The following table gives the calculated work function and density of states at the Fermi level of 6 films that contain silicon. The calculations were carried out with PBE in Quantum ESPRESSO 7.5.

| crystal | crystal structure | film | work function (eV) | DOS at the Fermi level (states/eV per atom) |
|---|---|---|---|---|
| Si9Pb(11-20) | R3m | 4.0 Å | 4.236 | 0.24 |
| Ni2PtRuSi2Ge2(010) | – | 12 Å, Ru at the surface | 4.412 | 0.49 |
| Ni2PdPtSi2Ge2(010) | – | 12 Å, Pd at the surface | 4.302 | 0.51 |
| NiPtSiGe(010) | – | 12 Å, Pt at the surface | 4.697 | 0.53 |
| NiPtSi2(010) | Pmc2_1 | 11.7 Å | 4.702 | 0.58 |
| CoSi2(111) | fluorite | 12.4 Å | 4.996 | 0.59 |

At one end of the range lies CoSi2(111), with a density of states at the Fermi level of 0.59 states/eV per atom, and at the other end lies Si9Pb(11-20), with a density of states at the Fermi level of 0.24 states/eV per atom. A tendency is seen for the density of states at the Fermi level to increase with the work function: crystals with a larger work function mostly show a higher density of states at the Fermi level. The tendency does not hold for Ni2PtRuSi2Ge2(010) and Ni2PdPtSi2Ge2(010). Here Ni2PtRuSi2Ge2(010) has the larger work function (4.412 eV, against 4.302 eV for Ni2PdPtSi2Ge2(010)), but its density of states at the Fermi level, 0.49 states/eV per atom, is lower than the 0.51 states/eV per atom found for Ni2PdPtSi2Ge2(010).